### Table of computed transverse speed of sound, shear modulus and Poisson's ratio for crystals of space group F-43m

Below we give the transverse speed of sound, shear modulus and Poisson's ratio for 9 crystals of space group F-43m, as calculated with PBEsol in the unnamed code.

| crystal | transverse speed of sound (km/s) | shear modulus (GPa) | Poisson's ratio |
|---|---|---|---|
| NaLuRhSb | 2.225 | 46.79 | 0.2916 |
| TiTaAlW | 2.259 | 58.31 | 0.3601 |
| HfMnIrGe | 2.330 | 78.03 | 0.3445 |
| ZrMnIrGe | 2.569 | 77.25 | 0.3414 |
| TaNbRuW | 2.866 | 120.29 | 0.3018 |
| NbVMo2 | 3.007 | 82.92 | 0.3431 |
| TiMnIrGe | 3.042 | 107.84 | 0.3072 |
| BaSrZrPdO6 | 3.800 | 94.61 | 0.2649 |
| Mg4SiSnO8 | 4.351 | 80.11 | 0.2827 |

The transverse speed of sound and the shear modulus follow a common trend: where the transverse speed of sound is higher, the shear modulus is usually higher too. The trend does not hold for Mg4SiSnO8 and TaNbRuW. Although the transverse speed of sound of Mg4SiSnO8 is higher (4.351 km/s against 2.866 km/s), its shear modulus is lower (80.11 GPa against 120.29 GPa). In the series TiMnIrGe 107.84 GPa, ZrMnIrGe 77.25 GPa, HfMnIrGe 78.03 GPa, one element moves down its group of the periodic table, and the shear modulus changes direction along the way.